Calculations with revPBE in SIESTA give the formation energy and minimum direct gap listed below for 10 crystals that contain titanium.

```
crystal,formation energy (eV/atom),minimum direct gap (eV)
SrTiO3 (P6_3/mmc),-3.0999,1.76
Ti2GeO6 (C222),-2.4592,3.60
BaSr2Ti3O9 (Cmmm),-3.1150,2.00
Hf3TiO8 (P-43m),-3.2285,3.38
BaCa2Ti3O9 (Cmmm),-3.0601,2.04
BaCaTi2O6 (Cmcm),-3.1321,1.79
BaTi3Pb2O9 (Cmmm),-2.5162,1.87
Ba2TiPbO6 (Fm-3m),-2.3230,0.86
SrCaTi2O6 (Cmcm),-3.1829,2.01
HfTiN2F2 (P-4m2),-2.1751,2.36
```

In this set of crystals, the minimum direct gap does not follow the formation energy in any recognizable way. The formation energy ranges from -3.2285 eV/atom for Hf3TiO8 to -2.1751 eV/atom for HfTiN2F2.

It should be borne in mind that such calculations do not establish whether every one of these crystals can be made. Some are known only on paper.